### Crystals that contain aluminium: product of resistivity and mean free path, Drude plasma energy and density

The table below gives the calculated product of resistivity and mean free path, Drude plasma energy and density of 15 crystals that contain aluminium, obtained with LDA in VASP.

| crystal | structure | resistivity × mean free path (×10⁻¹⁶ Ω m²) | Drude plasma energy (eV) | density (g/cm³) |
|---|---|---|---|---|
| AlCuPt | P3m1 | 8.03 | 7.099 | 11.7 |
| AlRu | CsCl type | 5.47 | 7.994 | 8.2 |
| AlPd | CsCl type | 7.88 | 8.200 | 8.0 |
| Al2CoRu | P4/mmm | 9.71 | 5.225 | 7.4 |
| AlNiCu | P3m1 | 8.55 | 6.055 | 7.1 |
| AlCo | CsCl type | 16.14 | 4.201 | 6.5 |
| LuAl3 | Cu3Au type | 12.69 | 6.117 | 6.1 |
| AlCu | R-3m | 7.33 | 8.506 | 5.8 |
| TiAl2Rh | P3m1 | 9.82 | 3.777 | 5.7 |
| TiAl2Ag | P3m1 | 10.86 | 3.902 | 5.5 |
| Al2Ni | P-3m1 | 9.38 | 6.472 | 4.7 |
| Li2AlPd | F-43m | 8.07 | 7.514 | 4.6 |
| Li2AlAg | F-43m | 8.59 | 7.743 | 4.2 |
| TiAl | CsCl type | 8.25 | 4.305 | 4.1 |
| LiAl3 | Cu3Au type | 7.97 | 8.736 | 2.3 |

Of these crystals, AlCo has the largest product of resistivity and mean free path, at 16.14 ×10⁻¹⁶ Ω m², whilst AlRu has the smallest product of resistivity and mean free path, at 5.47 ×10⁻¹⁶ Ω m². On the whole, the Drude plasma energy is lower where the product of resistivity and mean free path is larger. Compare LuAl3 and TiAl: 12.69 ×10⁻¹⁶ Ω m² against 8.25 ×10⁻¹⁶ Ω m² for the product of resistivity and mean free path, but 6.117 eV against 4.305 eV for the Drude plasma energy, so the Drude plasma energy of LuAl3 is higher despite its larger product of resistivity and mean free path. The tendency also fails for LiAl3 and AlRu, where LiAl3 has the larger product of resistivity and mean free path, at 7.97 ×10⁻¹⁶ Ω m² against 5.47 ×10⁻¹⁶ Ω m², while its Drude plasma energy of 8.736 eV is higher than the 7.994 eV of AlRu.